Density, minimum direct gap and volume per atom for a set of crystals of space group P6_3/mmc

The calculations used WC in SIESTA and cover 10 crystals of space group P6_3/mmc. For each, the table gives the density, minimum direct gap and volume per atom.

| crystal | density (g/cm³) | minimum direct gap (eV) | volume per atom (Å³) |
|---|---|---|---|
| Li3N | 1.6 | 2.22 | 8.801 |
| GaCuO2 | 6.2 | 1.56 | 11.078 |
| AlInO3 | 5.7 | 2.45 | 11.093 |
| NaNbO2 | 5.5 | 1.74 | 11.111 |
| CuScO2 | 4.6 | 2.44 | 12.582 |
| ScInO3 | 5.4 | 2.17 | 12.882 |
| CaHCl | 2.6 | 3.58 | 16.517 |
| SiO2 | 1.9 | 5.90 | 17.392 |
| LaAgO2 | 6.1 | 2.92 | 19.076 |
| Na3As | 2.4 | 0.15 | 25.109 |

Of all crystals listed, GaCuO2 has the highest density (6.2 g/cm³), while Li3N has the lowest density (1.6 g/cm³). The data give no clear sign that the minimum direct gap depends on the density. Averaged over the 7 crystals that contain oxygen, the density is 5.1 g/cm³, against 2.2 g/cm³ for the rest.